# Calculated surface energy, mean nearest-neighbour distance and band gap of films with (11-20) faces

Listed below are 9 films with (11-20) faces together with their surface energy, mean nearest-neighbour distance and band gap, as calculated with PBEsol in the unnamed plane-wave code.

| crystal | crystal structure | film | surface energy (J/m²) | mean nearest-neighbour distance (Å) | band gap (eV) |
|---|---|---|---|---|---|
| NaCoO2(11-20) | R-3m | 4.3 Å | 1.7 | 1.9539 | 0.0 |
| Hg(11-20) | hcp | 21.1 Å | 0.3 | 3.1075 | 0.0 |
| BeCdHgSe3(11-20) | P3m1 | 8.1 Å | 0.2 | 2.3969 | 1.4 |
| GaCdSbSe(11-20) | R3m | 15.1 Å | 0.4 | 2.5375 | 0.8 |
| Na3I2Br(11-20) | P-6m2 | 4.3 Å | 0.1 | 2.9242 | 4.1 |
| Al2GaAs3(11-20) | P3m1 | 10.0 Å | 0.8 | 2.4379 | 0.7 |
| CuScO2(11-20) | R-3m | 9.6 Å | 1.1 | 1.8631 | 2.3 |
| AlCo2(11-20) | P-3m1 | 7.9 Å | 2.4 | 2.3744 | 0.0 |
| AlGa2In2As5(11-20) | R3m | 8.2 Å | 0.6 | 2.4758 | 1.0 |

The surface energy spans a range from 0.1 J/m² for Na3I2Br(11-20) to 2.4 J/m² for AlCo2(11-20). The surface energy and the mean nearest-neighbour distance broadly run against each other: where the surface energy is higher, the mean nearest-neighbour distance is usually smaller. A counterexample is provided by GaCdSbSe(11-20) and BeCdHgSe3(11-20). With a surface energy of 0.4 J/m², GaCdSbSe(11-20) lies above BeCdHgSe3(11-20) at 0.2 J/m², but its mean nearest-neighbour distance, at 2.5375 Å, is larger than the 2.3969 Å found for BeCdHgSe3(11-20).